Formation energy and minimum direct gap across crystals that contain oxygen

For 12 crystals that contain oxygen, the table gives formation energy and minimum direct gap. Everything in it was computed with MS2 in VASP.

```
crystal                    formation energy (eV/atom)  minimum direct gap (eV)
TiSnO3 (Amm2)                                  -2.418                     1.80
LaAlO3 (cubic perovskite)                      -3.552                     3.83
NbAlO4 (P-4m2)                                 -2.701                     2.34
Li2TaNbO6 (P4/m)                               -2.665                     2.59
MgSiO3 (Imm2)                                  -2.757                     5.14
YAlO3 (cubic perovskite)                       -3.461                     3.84
K3NaTe2O6 (P-3)                                -1.615                     4.02
TaSbO5 (P2/m)                                  -2.183                     1.99
ZrHfO4 (I4_1/a)                                -3.661                     4.69
NaTaO3 (cubic perovskite)                      -2.738                     3.23
Hf2SiPbO8 (P2)                                 -2.704                     2.39
Bi2SeO2 (I4/mmm)                               -1.078                     1.57
```

As a rule, a larger minimum direct gap goes along with a lower formation energy in this table, though it doesn't hold for every pair. K3NaTe2O6 and Hf2SiPbO8 go against it. The minimum direct gap of K3NaTe2O6 is larger than that of Hf2SiPbO8 (4.02 eV and 2.39 eV), but the formation energy of K3NaTe2O6 is higher: -1.615 eV/atom compared with -2.704 eV/atom. Taking the 3 crystals that contain aluminium as one group, their mean formation energy is -3.238 eV/atom, while the other crystals average -2.424 eV/atom.